Below are the density, shear modulus, bulk modulus and Poisson's ratio of 10 crystals that contain palladium. They were calculated with SevenNet, using SevenNet-l3i5.

| crystal | structure | density (g/cm³) | shear modulus (GPa) | bulk modulus (GPa) | Poisson's ratio |
|---|---|---|---|---|---|
| MnCoPd3Pt3 | Pmm2 | 14.1 | 74.8 | 190 | 0.3258 |
| NiPd | Imma | 10.2 | 63.5 | 168 | 0.3317 |
| NiPd | Fd-3m | 10.2 | 61.1 | 160 | 0.3309 |
| NiPd5Ge3 | Amm2 | 10.0 | 29.4 | 152 | 0.4092 |
| Ni3Pd | Cu3Au type | 9.7 | 62.5 | 185 | 0.3482 |
| FeCo2Pd | P2/m | 9.3 | 72.0 | 198 | 0.3379 |
| MnFeNiPd | Pmmm | 9.0 | 46.1 | 118 | 0.3274 |
| Pd6Si5Ge | P4mm | 7.9 | 13.4 | 132 | 0.4507 |
| CaZrPd2Sn2 | R3m | 6.8 | 22.8 | 78 | 0.3664 |
| Sr2PdSe3 | Immm | 5.1 | 19.9 | 45 | 0.3092 |

As a tendency, the density was higher for crystals with a higher shear modulus. FeCo2Pd and NiPd (Fd-3m) did not follow this tendency. FeCo2Pd had the higher shear modulus of the two (72.0 GPa against 61.1 GPa), but its density of 9.3 g/cm³ was lower than the 10.2 g/cm³ of NiPd (Fd-3m). At 14.1 g/cm³, MnCoPd3Pt3 showed the highest density of the table. Sr2PdSe3 showed the lowest density, at 5.1 g/cm³.